Worked example: density of states near the Fermi level and volume per atom of crystals of three elements

Here are 14 crystals of three elements together with their density of states near the Fermi level and volume per atom. These values are calculated, not measured: the method is r2SCAN, and the program is GPAW 26.7.0. The mean atomic mass needs no calculation of the electronic structure. The formula is enough to give it.

| crystal | mean atomic mass (u) | DOS within 0.2 eV of the Fermi level (states/eV per atom) | volume per atom (Å³) |
|---|---|---|---|
| TiMoN2 (P-3m1) | 43.0 | 0.33 | 9.81 |
| HfVO4 (P4/mmm) | 48.9 | 0.13 | 9.87 |
| CdSnB4 (Pmmm) | 45.7 | 0.24 | 11.60 |
| Ni4Si3Ge (Amm2) | 49.0 | 0.27 | 11.81 |
| Ti2AlC (P6_3/mmc) | 33.7 | 0.32 | 13.86 |
| Ti3IrSi4 (Pm) | 56.0 | 0.49 | 14.39 |
| Ti3MoSi4 (Pm) | 44.0 | 0.53 | 14.54 |
| Ti2SiGe (Pmn2_1) | 49.1 | 0.28 | 15.35 |
| TaNbGa6 (P4/mmm) | 86.5 | 0.13 | 15.65 |
| CoCuSn2 (P-3m1) | 90.0 | 0.59 | 17.59 |
| LiMgSb (half-Heusler) | 51.0 | 0.14 | 21.22 |
| Zn4As2Se (P-6m2) | 70.0 | 0.04 | 23.71 |
| YIn3Te4 (I422) | 118.0 | 0.40 | 29.35 |
| Ba3Al2Si2 (Immm) | 74.6 | 0.40 | 31.82 |

Comparing density of states near the Fermi level with volume per atom, we find no clear relation between the two in this table. The density of states near the Fermi level ranges from 0.04 states/eV per atom for Zn4As2Se up to 0.59 states/eV per atom for CoCuSn2.